## Crystals that contain selenium: minimum direct gap and formation energy

What follows are the calculated minimum direct gap and formation energy of 10 crystals that contain selenium. The method was PBE+D3(BJ), and the program was VASP. Unlike the other columns, the mean atomic mass is not a calculated value. It is read off the formula.

| crystal | structure | minimum direct gap (eV) | formation energy (eV/atom) | mean atomic mass (u) |
|---|---|---|---|---|
| W4Se3S5 | P1 | 1.1 | -0.80 | 94.38 |
| Ga7InTe3Se5 | P3m1 | 0.3 | -0.43 | 86.28 |
| In4SeS3 | P1 | 1.4 | -0.56 | 79.30 |
| W2Te3Se | P-3m1 | 0.7 | -0.17 | 138.24 |
| Sb2As2Te5Se | Pm | 0.3 | -0.07 | 111.03 |
| LuAgTeSe | R3m | 1.8 | -0.96 | 122.35 |
| In2Se2S | Cm | 0.7 | -0.53 | 83.93 |
| Bi3SbTe3Se3 | R3m | 0.2 | -0.29 | 136.84 |
| CdSe5 | Pmn2_1 | 0.5 | 0.06 | 84.54 |
| Mo4Te2Se5S | Pm | 1.0 | -0.59 | 88.83 |

Look down the table, and a pattern appears. A larger minimum direct gap generally goes with a lower formation energy. The tendency does not hold for CdSe5 and Bi3SbTe3Se3. Of the two, CdSe5 has the larger minimum direct gap, at 0.5 eV compared with 0.2 eV. But its formation energy of 0.06 eV/atom is higher than the -0.29 eV/atom of Bi3SbTe3Se3. The minimum direct gap is largest for LuAgTeSe (1.8 eV) and smallest for Bi3SbTe3Se3 (0.2 eV).